We calculated the mean nearest-neighbour distance and surface energy of 15 films that contain niobium with CHGNet 0.3.0. The calculations used the chgnet package. The table gives the results.

| crystal | crystal structure | film | mean nearest-neighbour distance (Å) | surface energy (J/m²) |
|---|---|---|---|---|
| NbW2Mo(010) | Cmm2 | 4.5 Å | 2.68 | 2.06 |
| NbCrN(100) | P4/nmm | 6.0 Å | 2.04 | 1.60 |
| Nb2AsP(010) | Imm2 | 5.1 Å | 2.55 | 1.55 |
| NbReSi(10-10) | P-62m | 5.9 Å | 2.51 | 1.43 |
| NbMnP(010) | Pnma | 3.6 Å | 2.35 | 1.30 |
| NbAlRu2(110) | P4/mmm | 8.7 Å | 2.57 | 1.20 |
| NbPS(001) | Immm | 18.0 Å | 2.48 | 0.97 |
| NbO2(100) | C2/m | 18.5 Å | 1.95 | 0.91 |
| NbN(10-10) | NiAs type | 10.2 Å | 2.17 | 0.75 |
| TiNbO4(100) | Cmmm | 9.9 Å | 1.95 | 0.58 |
| HfNbO4(001) | I4_1/a | 5.2 Å | 1.96 | 0.57 |
| TaNbO5(100) | Pmn2_1 | 7.7 Å | 1.88 | 0.49 |
| Nb2O5(010) | Pmmn | 19.3 Å | 1.89 | 0.44 |
| NbGaO4(001) | C2/m | 18.9 Å | 1.91 | 0.38 |
| NbAlO4(010) | Cmmm | 6.5 Å | 1.90 | 0.29 |

The surface energy largely follows the mean nearest-neighbour distance. Crystals with a larger mean nearest-neighbour distance mostly show a higher surface energy. An exception is NbAlRu2(110). Its mean nearest-neighbour distance of 2.57 Å is larger than the 2.04 Å of NbCrN(100). Its surface energy of 1.20 J/m² is lower than the 1.60 J/m² of NbCrN(100). NbW2Mo(010) has the largest mean nearest-neighbour distance, 2.68 Å. TaNbO5(100) has the smallest mean nearest-neighbour distance, 1.88 Å.